Films that contain oxygen: band gap and ionisation energy

Calculations with VASP at the r2SCAN level furnish the band gap and ionisation energy of the 10 films that contain oxygen collected in the following table.

| crystal | crystal structure | film | band gap (eV) | ionisation energy (eV) |
|---|---|---|---|---|
| Cs2O(11-20) | R-3m | 14.4 Å | 1.107 | 2.1 |
| Ag4WO4(001) | I4/mmm | 4.8 Å | 1.637 | 5.4 |
| V2O5(010) | Pmmn | 11.6 Å | 1.428 | 6.9 |
| GeO2(100) | rutile | 4.4 Å | 3.250 | 9.0 |
| SrWO4(001) | I4_1/a | 8.9 Å | 4.822 | 7.6 |
| Ba2TaBiO6(010) | C2/m | 9.1 Å | 1.111 | 4.5 |
| TaNO(001) | P2_1/c | 5.2 Å | 2.164 | 6.7 |
| MgZnO2(10-10) | R-3m | 4.3 Å | 1.139 | 4.1 |
| HfO2(110) | I4_1/amd | 5.6 Å | 4.459 | 7.0 |
| MoPbO4(001) | I4_1/a | 9.0 Å | 2.850 | 7.2 |

The band gap is largest for SrWO4(001), with 4.822 eV, and smallest for Cs2O(11-20), with 1.107 eV. The band gap and the ionisation energy broadly rise together: where the one is larger, the other is usually higher as well. Compare Ag4WO4(001) with V2O5(010): the band gap is larger for Ag4WO4(001) (1.637 eV, against 1.428 eV), whereas the ionisation energy is lower (5.4 eV, against 6.9 eV).